Debye temperature, shear modulus and mean nearest-neighbour distance of selected crystals of four elements

The Debye temperature, shear modulus and mean nearest-neighbour distance of 8 crystals of four elements were calculated with PBE, using the unnamed code, and are collected in the table.

```
crystal     structure  elastic Debye temperature (K)  shear modulus (GPa)  mean nearest-neighbour distance (Å)
Al3GaB2N6          Cm                         905.05               126.84                                1.719
Mg4Si3SnN8       P3m1                         648.80                71.86                                1.838
NaLiNb2O6          R3                         413.23                34.51                                1.972
SrCaHf2O6        Pmm2                         397.01                56.38                                2.143
BaHfSO2        P4/mmm                         400.56                70.29                                2.385
AlInSbP           R3m                         282.25                29.18                                2.509
Mg6TeSe4S        P3m1                         245.05                15.31                                2.584
KIn2AgSe4         I-4                         116.20                 5.35                                2.708
```

On the whole, the mean nearest-neighbour distance is smaller where the Debye temperature is higher. The tendency does not hold for BaHfSO2 and SrCaHf2O6. Although BaHfSO2 has the higher Debye temperature of the two (400.56 K, 397.01 K), its mean nearest-neighbour distance of 2.385 Å is larger than the 2.143 Å of SrCaHf2O6. At 2.708 Å, the mean nearest-neighbour distance of KIn2AgSe4 is the largest in the table. That of Al3GaB2N6, 1.719 Å, is the smallest.